Crystals that contain lutetium compared by minimum direct gap and formation energy

Using SIESTA 5.4.2 and PBE, the minimum direct gap and formation energy were calculated for 9 crystals that contain lutetium, as listed in the table below.

| crystal | structure | minimum direct gap (eV) | formation energy (eV/atom) |
|---|---|---|---|
| LuScO3 | I4/mcm | 0.8 | -2.8988 |
| CsLu2AsC | P4mm | 0.8 | -0.4495 |
| LuScF6 | P2/m | 5.1 | -4.1693 |
| LuYO3 | P6_3/mmc | 3.2 | -3.5575 |
| LuYO3 | cubic perovskite | 0.9 | -2.8601 |
| LuInSi2O7 | C2 | 3.3 | -2.7074 |
| LuY3O6 | Cm | 4.3 | -3.6655 |
| Lu2TaNbO8 | C2 | 3.7 | -3.2342 |
| LuGaO3 | Imm2 | 2.9 | -2.6004 |

The formation energy mostly falls as the minimum direct gap rises. LuGaO3 does not fit this tendency. Its minimum direct gap is larger than that of LuScO3 (2.9 eV against 0.8 eV), yet its formation energy is higher (-2.6004 eV/atom against -2.8988 eV/atom). Of all the crystals listed, CsLu2AsC comes out with the highest formation energy (-0.4495 eV/atom), while LuScF6 has the lowest (-4.1693 eV/atom).